Calculated net spin moment per atom, formation energy and volume per atom of crystals of space group P2_1/c that contain fluorine

Calculations with PBE+U, run in VASP 6.6.1, supply the net spin moment per atom, formation energy and volume per atom of the 10 crystals of space group P2_1/c that contain fluorine in the table.

| crystal | net moment per atom (μB) | formation energy (eV/atom) | volume per atom (Å³) |
|---|---|---|---|
| NaLi2VF6 | 0.20 | -3.182 | 11.7 |
| MnSb2F8 | 0.46 | -2.731 | 17.7 |
| MnCrCd2F10 | 0.50 | -2.731 | 14.8 |
| V3AgO2F6 | 0.50 | -2.668 | 12.7 |
| NaLi2NiF6 | 0.30 | -2.662 | 11.2 |
| InCoF4 | 0.00 | -2.344 | 14.3 |
| MnSbO3F | 0.00 | -2.122 | 13.1 |
| CrSeO3F | 0.50 | -1.966 | 13.1 |
| Ni3CuO2F6 | 0.54 | -1.726 | 11.4 |
| NiSO3F | 0.00 | -1.618 | 12.9 |

We find no clear connection between the net spin moment per atom and the volume per atom among these crystals.